Consider 17 crystals of space group P4/mmm. For each of them, density of states near the Fermi level, formation energy and volume per atom were calculated with RPBE, using GPAW 26.7.0, and the results are collected in the table.

| crystal | DOS within 0.2 eV of the Fermi level (states/eV per atom) | formation energy (eV/atom) | volume per atom (Å³) |
|---|---|---|---|
| ZrHfN2 | 0.32 | -1.5378 | 12.10 |
| HfTiN2 | 0.44 | -1.4705 | 11.04 |
| HfCrN2 | 0.37 | -0.9053 | 10.95 |
| Al2NiRh | 0.45 | -0.8176 | 13.20 |
| TiVC2 | 0.45 | -0.6498 | 9.76 |
| TaNbC2 | 0.34 | -0.6490 | 11.36 |
| ZrVC2 | 0.51 | -0.5098 | 11.31 |
| NbVC2 | 0.54 | -0.4872 | 10.42 |
| HfRuN2 | 0.69 | -0.3795 | 11.17 |
| TaWSi4 | 0.22 | -0.3383 | 14.41 |
| FeSi2 | 0.39 | -0.2991 | 12.84 |
| Al3Co | 0.46 | -0.2487 | 14.54 |
| Ga2Fe | 0.54 | -0.0911 | 15.58 |
| TaWGe4 | 0.31 | -0.0285 | 16.17 |
| Al2Cu | 0.32 | -0.0207 | 16.79 |
| TaAl4W | 0.81 | -0.0089 | 16.31 |
| FeSn2 | 0.57 | 0.1551 | 21.34 |

Next, set formation energy against volume per atom. On the whole, the crystals with a higher formation energy are those with a larger volume per atom. Compare NbVC2 with ZrHfN2. With -0.4872 eV/atom against -1.5378 eV/atom, NbVC2 has the higher formation energy, and still its volume per atom is smaller: 10.42 Å³ against 12.10 Å³. If only the 3 crystals that contain iron are taken, the mean volume per atom is 16.59 Å³. Without them it is 12.82 Å³. The volume per atom ranges from 9.76 Å³ for TiVC2 up to 21.34 Å³ for FeSn2.